# Table of minimum direct gap, ionisation energy and electron affinity for films with (100) faces

I calculated the minimum direct gap, ionisation energy and electron affinity of 18 films with (100) faces with PBEsol, using VASP 6.6.1, and collected the results in the following table.

```json
[
  {"crystal": "TiO2(100)", "crystal structure": "C2/m", "film": "11.7 Å", "minimum direct gap (eV)": 2.9, "ionisation energy (eV)": 7.55, "electron affinity (eV)": 4.76},
  {"crystal": "Ta2ZnO6(100)", "crystal structure": "P4_2/mnm", "film": "7.1 Å", "minimum direct gap (eV)": 3.2, "ionisation energy (eV)": 7.46, "electron affinity (eV)": 4.38},
  {"crystal": "BiVO4(100)", "crystal structure": "I4_1/amd", "film": "11.0 Å", "minimum direct gap (eV)": 2.5, "ionisation energy (eV)": 7.45, "electron affinity (eV)": 4.99},
  {"crystal": "Sc2O3(100)", "crystal structure": "C2/m", "film": "22.6 Å", "minimum direct gap (eV)": 3.8, "ionisation energy (eV)": 6.55, "electron affinity (eV)": 2.80},
  {"crystal": "ScAlGa2O6(100)", "crystal structure": "–", "film": "12 Å, Sc at the surface", "minimum direct gap (eV)": 3.5, "ionisation energy (eV)": 6.55, "electron affinity (eV)": 3.10},
  {"crystal": "InHO2(100)", "crystal structure": "Pmn2_1", "film": "9.9 Å", "minimum direct gap (eV)": 1.7, "ionisation energy (eV)": 6.54, "electron affinity (eV)": 4.89},
  {"crystal": "MgSiO3(100)", "crystal structure": "C2/m", "film": "5.2 Å", "minimum direct gap (eV)": 3.0, "ionisation energy (eV)": 6.38, "electron affinity (eV)": 3.45},
  {"crystal": "ZnO(100)", "crystal structure": "P4_2/mnm", "film": "11.0 Å", "minimum direct gap (eV)": 1.0, "ionisation energy (eV)": 5.72, "electron affinity (eV)": 4.77},
  {"crystal": "Ag2GeS3(100)", "crystal structure": "Cmc2_1", "film": "17.5 Å", "minimum direct gap (eV)": 0.9, "ionisation energy (eV)": 5.58, "electron affinity (eV)": 4.69},
  {"crystal": "MgZn3O4(100)", "crystal structure": "Imm2", "film": "6.9 Å", "minimum direct gap (eV)": 1.3, "ionisation energy (eV)": 5.41, "electron affinity (eV)": 4.10},
  {"crystal": "PdSeS(100)", "crystal structure": "Pca2_1", "film": "5.8 Å", "minimum direct gap (eV)": 0.8, "ionisation energy (eV)": 5.39, "electron affinity (eV)": 4.70},
  {"crystal": "AlGa4As3P2(100)", "crystal structure": "I-4m2", "film": "5.9 Å", "minimum direct gap (eV)": 0.7, "ionisation energy (eV)": 5.19, "electron affinity (eV)": 5.03},
  {"crystal": "In5As4P(100)", "crystal structure": "I-4m2", "film": "6.4 Å", "minimum direct gap (eV)": 0.9, "ionisation energy (eV)": 4.95, "electron affinity (eV)": 4.59},
  {"crystal": "Te8Se(100)", "crystal structure": "C2", "film": "7.4 Å", "minimum direct gap (eV)": 0.9, "ionisation energy (eV)": 4.85, "electron affinity (eV)": 4.09},
  {"crystal": "Ga5SbAs2P2(100)", "crystal structure": "Imm2", "film": "4.0 Å", "minimum direct gap (eV)": 0.8, "ionisation energy (eV)": 4.66, "electron affinity (eV)": 3.84},
  {"crystal": "BaCdSbF(100)", "crystal structure": "P4/nmm", "film": "4.6 Å", "minimum direct gap (eV)": 0.7, "ionisation energy (eV)": 3.57, "electron affinity (eV)": 2.92},
  {"crystal": "YSc2In3N6(100)", "crystal structure": "–", "film": "10 Å, Y at the surface", "minimum direct gap (eV)": 0.3, "ionisation energy (eV)": 3.50, "electron affinity (eV)": 3.24},
  {"crystal": "Ca4Bi2O(100)", "crystal structure": "I4/mmm", "film": "9.4 Å", "minimum direct gap (eV)": 0.2, "ionisation energy (eV)": 3.06, "electron affinity (eV)": 2.82}
]
```

Crystals with a larger minimum direct gap tended to have a higher ionisation energy as well. An exception to this was Sc2O3(100): its minimum direct gap (3.8 eV) was larger than that of TiO2(100) (2.9 eV), but its ionisation energy (6.55 eV) was lower than that of TiO2(100) (7.55 eV). At the top end, the minimum direct gap of Sc2O3(100) was 3.8 eV. At the bottom end was Ca4Bi2O(100), with a minimum direct gap of 0.2 eV. The mean minimum direct gap was 2.3 eV for the 10 crystals that contain oxygen and 0.8 eV for the remaining ones.